This table covers 9 crystals that contain niobium. For each, the minimum direct gap, effective electron mass, formation energy and volume per atom were computed with r2SCAN+D3(BJ). The unnamed code was used.

| crystal | structure | minimum direct gap (eV) | electron mass (mₑ) | formation energy (eV/atom) | volume per atom (Å³) |
|---|---|---|---|---|---|
| ScNbS4 | I-4 | 2.3 | 1.467 | −1.3257 | 27.0 |
| NbCl5 | I4/m | 2.0 | 1.348 | −1.4505 | 26.2 |
| NbInS4 | I-4 | 1.6 | 0.565 | −0.8448 | 26.5 |
| Nb2SeS3Br4 | Cm | 1.4 | 1.205 | −1.1165 | 24.6 |
| NbBiC2 | P6_3mc | 1.4 | 0.413 | 0.6761 | 19.1 |
| NbBr5 | I4/m | 1.4 | 1.041 | −1.1256 | 30.9 |
| NbReMoS6 | Cm | 1.1 | 0.824 | −1.0729 | 18.1 |
| NbSbS4 | I-4 | 0.7 | 0.831 | −0.5494 | 28.1 |
| NbAsS4 | I-4 | 0.5 | 0.734 | −0.4865 | 25.8 |

Of all entries, the effective electron mass of ScNbS4 is largest (1.467 mₑ). That of NbBiC2 is smallest (0.413 mₑ). On the whole, the formation energy is lower in crystals whose effective electron mass is larger. The trend is not without exceptions. Against this tendency, the formation energy of ScNbS4 (−1.3257 eV/atom) is higher than that of NbCl5 (−1.4505 eV/atom), although ScNbS4 has a larger effective electron mass (1.467 mₑ against 1.348 mₑ).